This table collects 11 crystals of three elements together with their mean nearest-neighbour distance and maximum zone-centre phonon frequency without LO shift. The values come from calculations with MACE-MPA-0, run in MACE. You do not need a calculation for the mean atomic mass: it comes straight from the formula.

| crystal | mean nearest-neighbour distance (Å) | max. phonon at Γ, no LO shift (cm⁻¹) | mean atomic mass (u) |
|---|---|---|---|
| AlGa2Sb3 (I-4m2) | 2.6831 | 289.1 | 88.6 |
| CeSO (half-Heusler) | 2.6357 | 287.7 | 62.7 |
| GaIn10Sn (C2) | 3.2676 | 108.4 | 111.4 |
| MgZn2Te3 (P6_3mc) | 2.7136 | 258.6 | 89.6 |
| CoNi2Cu2 (R3m) | 2.4917 | 256.5 | 60.7 |
| In6As5P (Cm) | 2.6465 | 295.2 | 91.2 |
| AlCuPt (Fmmm) | 2.4935 | 347.5 | 95.2 |
| AlPd2Si2 (P-3m1) | 2.4563 | 270.1 | 59.2 |
| TiRu2Ge (P4/mmm) | 2.6296 | 284.1 | 80.7 |
| TaVN2 (P-6) | 2.0195 | 497.7 | 65.0 |
| Hf3Ti2O10 (I4/mmm) | 2.1456 | 679.9 | 52.7 |

As a general tendency, the mean atomic mass is higher where the mean nearest-neighbour distance is larger. Here is one case that does not fit: the mean nearest-neighbour distance is 2.6831 Å for AlGa2Sb3 and 2.4935 Å for AlCuPt, while the mean atomic mass is 88.6 u for AlGa2Sb3 and 95.2 u for AlCuPt, so AlGa2Sb3 has the lower mean atomic mass of the two. For CeSO, the mean nearest-neighbour distance is 2.6357 Å and the mean atomic mass is 62.7 u. For In6As5P, the mean nearest-neighbour distance is close at 2.6465 Å, but the mean atomic mass is clearly different at 91.2 u. The mean nearest-neighbour distance runs from 2.0195 Å for TaVN2 up to 3.2676 Å for GaIn10Sn.